Mean nearest-neighbour distance, band gap and density of states near the Fermi level for single layers that contain tellurium

Using rVV10 as implemented in the unnamed plane-wave code, the mean nearest-neighbour distance, band gap and density of states near the Fermi level were calculated for 17 single layers that contain tellurium. The results are shown below.

| crystal | mean nearest-neighbour distance (Å) | band gap (eV) | DOS within 0.2 eV of the Fermi level (states/eV per atom) |
|---|---|---|---|
| B2TeC | 1.81 | 0.0 | 0.194 |
| Ti2Te2C | 2.40 | 0.0 | 1.041 |
| Si2Te | 2.44 | 0.0 | 0.139 |
| ReWTeS3 | 2.47 | 0.0 | 0.450 |
| TaTeS | 2.61 | 0.0 | 1.039 |
| VNi3Te8 | 2.62 | 0.0 | 0.621 |
| ZrHfTeS3 | 2.63 | 0.0 | 0.134 |
| Ge2Te3 | 2.68 | 0.0 | 0.566 |
| Sn2TeSeS2 | 2.71 | 0.0 | 0.244 |
| SiPbTeSe2 | 2.72 | 0.0 | 0.375 |
| Hf2Te3S | 2.73 | 0.0 | 0.208 |
| NbWTe4 | 2.78 | 0.0 | 0.672 |
| MgSiTe3 | 2.82 | 0.0 | 0.449 |
| Ga2GeTe4 | 2.83 | 0.0 | 0.275 |
| GaGeSbTe4 | 2.90 | 0.0 | 0.669 |
| Ta5Te2 | 2.91 | 0.0 | 0.692 |
| SiSnTe | 2.96 | 0.0 | 0.459 |

Comparing the mean nearest-neighbour distance and the density of states near the Fermi level column, we find no clear trend between them.